### Crystals of four elements: volume per atom, minimum direct gap and effective hole mass

For 10 crystals of four elements, the volume per atom, minimum direct gap and effective hole mass shown below come from calculations with r2SCAN, run in VASP. Of all the numbers in the table, only the mean atomic mass is fixed by the formula instead of calculated.

| crystal | structure | volume per atom (Å³) | minimum direct gap (eV) | hole mass (mₑ) | mean atomic mass (u) |
|---|---|---|---|---|---|
| AlGa3SbAs3 | Pmm2 | 24.2 | 0.752 | 0.13 | 72.8 |
| MgCdHgTe3 | P3m1 | 34.8 | 0.677 | 0.20 | 120.0 |
| AlInCdTe4 | I-4 | 34.4 | 1.810 | 0.31 | 109.2 |
| LuZrNO2 | Pmma | 13.8 | 1.664 | 0.54 | 62.4 |
| CaTiAl2O6 | P4/mmm | 9.5 | 1.031 | 0.64 | 23.8 |
| AgHgSbS3 | Cc | 24.1 | 1.614 | 0.77 | 87.7 |
| BaSr2Zr3O9 | P4/mmm | 14.5 | 4.108 | 1.34 | 48.7 |
| YScGa2N4 | I-4 | 13.7 | 3.157 | 1.92 | 41.2 |
| YAlIn2O6 | R3 | 12.0 | 3.073 | 2.03 | 44.2 |
| CsLiTeO4 | I-4 | 20.4 | 3.687 | 2.70 | 47.3 |

As a rule, mean atomic mass and volume per atom rise together in this table. Not every pair fits. With a mean atomic mass of 62.4 u, LuZrNO2 is ahead of CsLiTeO4 at 47.3 u, but its volume per atom of 13.8 Å³ is smaller than the 20.4 Å³ of CsLiTeO4. Looking at volume per atom alone, MgCdHgTe3 leads with 34.8 Å³, and CaTiAl2O6 trails with 9.5 Å³.